We calculated basal-plane Drude plasma energy, basal-plane product of resistivity and mean free path and shear modulus for 6 crystals that contain lanthanum. The method was r2SCAN and the program was the unnamed code. The results are collected in the table below.

```
crystal           basal-plane Drude plasma energy (eV)  basal-plane product of resistivity and mean free path (×10⁻¹⁶ Ω m²)  shear modulus (GPa)
LaRuC (P4/nmm)                                   3.421                                                                14.14                 30.6
LaGa3Rh (I4mm)                                   5.353                                                                10.02                 32.2
LaMg2Ge2 (P-3m1)                                 4.251                                                                15.65                 29.0
LaSi2Ge2 (P-3m1)                                 5.639                                                                11.23                 29.6
LaCu2 (P6/mmm)                                   5.643                                                                 9.97                 16.9
LaGaRu (P4/nmm)                                  2.150                                                                37.45                 27.0
```

The highest shear modulus in this set belongs to LaGa3Rh, and the lowest shear modulus belongs to LaCu2. Their values are 32.2 GPa and 16.9 GPa. Put the basal-plane Drude plasma energy column next to the shear modulus column and no pattern appears. In this set there is no clear link between them.